Calculated electron affinity, ionisation energy and minimum direct gap for films with (110) faces

For 10 films with (110) faces, the electron affinity, ionisation energy and minimum direct gap were calculated with r2SCAN using VASP. The results are collected in the following table.

```
crystal        crystal structure    film  electron affinity (eV)  ionisation energy (eV)  minimum direct gap (eV)
ZnSe(110)            zinc blende  12.0 Å                    3.70                   5.955                     2.25
LiGe2N3(110)              Cmc2_1   4.8 Å                    3.00                   5.555                     2.55
Cs2YAgF6(110)              Fm-3m  10.0 Å                    2.95                   5.954                     3.02
LiMgAs(110)         half-Heusler   8.8 Å                    2.72                   4.742                     2.02
NaLiSiH6(110)              F-43m   7.5 Å                    2.56                   4.825                     2.26
Li2VO2F(110)                C2/m   7.9 Å                    2.58                   3.214                     0.64
MgTe2(110)                  Pa-3   7.4 Å                    3.81                   4.974                     1.19
RbNaF2(110)               P4/mmm   5.3 Å                    0.52                   5.714                     5.19
MgScGa(110)         half-Heusler   9.0 Å                    3.72                   3.996                     0.30
Li2SiO3(110)              Cmc2_1  14.0 Å                    1.05                   6.023                     5.04
```

- Of all crystals listed, Li2SiO3(110) shows the highest ionisation energy (6.023 eV). At the other end of the range stands Li2VO2F(110), with 3.214 eV.
- Crystals with a larger minimum direct gap tend to have a higher ionisation energy as well, although the relation is not strict.
- The trend does not hold for all pairs. The minimum direct gap of LiGe2N3(110) is larger than that of ZnSe(110) (2.55 eV against 2.25 eV), but its ionisation energy is lower (5.555 eV against 5.955 eV).